Point defects in crystals that contain niobium compared by change in volume per atom and density of states near the Fermi level

For 10 point defects in crystals that contain niobium we calculated change in volume per atom and density of states near the Fermi level with PBEsol, using VASP, and collected the results in the table.

| crystal | crystal structure | defect | change in volume (%) | DOS within 0.4 eV of the Fermi level (states/eV per atom) |
|---|---|---|---|---|
| NbWC | P3m1 | Fe-doped, cell of 27 atoms | -1.059 | 0.43 |
| Nb4InC3 | P6_3/mmc | 16.7% Zn | -0.659 | 0.25 |
| Ti2NbCo9 | Cmmm | 5.56% Ni | 0.140 | 1.28 |
| HfNb5N6 | P-6m2 | 16.7% O | 0.629 | 0.29 |
| Ti2NbCN2 | Immm | 25% Mo | 0.785 | 0.40 |
| Ta2Nb3N5 | P-6m2 | 20% C | 1.041 | 0.28 |
| HfNbC2 | P-6m2 | P-doped, cell of 36 atoms | 2.524 | 0.36 |
| Ti3NbSi8 | Amm2 | 12.5% As | 2.570 | 0.43 |
| Ti3NbSi2Ge2 | Pmmm | 25% Sb | 4.341 | 0.58 |
| Ta2Nb2CN3 | Cm | 25% Bi | 6.019 | 0.35 |

We see no clear relation between the change in volume per atom and the density of states near the Fermi level here.